A look at formation energy and maximum atomic spin moment in crystals of space group Cmc2_1 that contain oxygen

Here are 9 crystals of space group Cmc2_1 that contain oxygen with their formation energy and maximum atomic spin moment. Every value comes from a PBE+U calculation run in VASP.

| crystal | formation energy (eV/atom) | max. spin moment of an atom (μB) |
|---|---|---|
| Co3HgOF6 | -1.883 | 2.77 |
| Cd2FePO6 | -1.927 | 4.23 |
| MnSb2O5 | -1.687 | 4.55 |
| Nb2V2PtO9 | -2.302 | 1.88 |
| KMn4SbO7 | -1.985 | 4.55 |
| ScNb2Ni2O9 | -2.473 | 1.66 |
| SrEuNb2O7 | -3.288 | 6.71 |
| K2VZnO4 | -2.083 | 0.98 |
| Fe2Sb3O7 | -1.526 | 3.73 |

Sorting the crystals by formation energy does not bring any clear order to their maximum atomic spin moments.

Calculations like these cannot tell us whether all of these crystals can actually be made, and some of them exist only on paper.